Computed estimated Vickers hardness, formation energy and bulk modulus for crystals that contain aluminium

Calculations with MACE-MPA-0 in MACE give the estimated Vickers hardness, formation energy and bulk modulus of 8 crystals that contain aluminium, collected in the table.

| crystal | structure | estimated Vickers hardness (GPa) | formation energy (eV/atom) | bulk modulus (GPa) |
|---|---|---|---|---|
| Al2Ga4PN5 | P3m1 | 11 | -0.6005 | 128.8 |
| Al2GaInSb4 | Pmm2 | 3 | -0.1516 | 48.4 |
| Al4SbAs2P | I-4 | 5 | -0.4132 | 77.0 |
| Al5SbAs4 | Cm | 5 | -0.4073 | 74.4 |
| Al5As2P3 | R3m | 6 | -0.5658 | 90.6 |
| AlGaBN3 | C222_1 | 19 | -0.8816 | 206.4 |
| AlInP2 | R3m | 6 | -0.4013 | 84.3 |
| AlInSbP | P-4m2 | 4 | -0.2187 | 58.0 |

Crystals with a higher formation energy tend to have a lower bulk modulus. Compared with Al4SbAs2P, AlInP2 has a higher formation energy, -0.4013 eV/atom against -0.4132 eV/atom, and nevertheless a higher bulk modulus, 84.3 GPa against 77.0 GPa. A mean formation energy of -0.2572 eV/atom is found for the 3 crystals that contain indium, against -0.5737 eV/atom for all others. Al2GaInSb4 has the highest formation energy in the table at -0.1516 eV/atom, while AlGaBN3 has the lowest at -0.8816 eV/atom.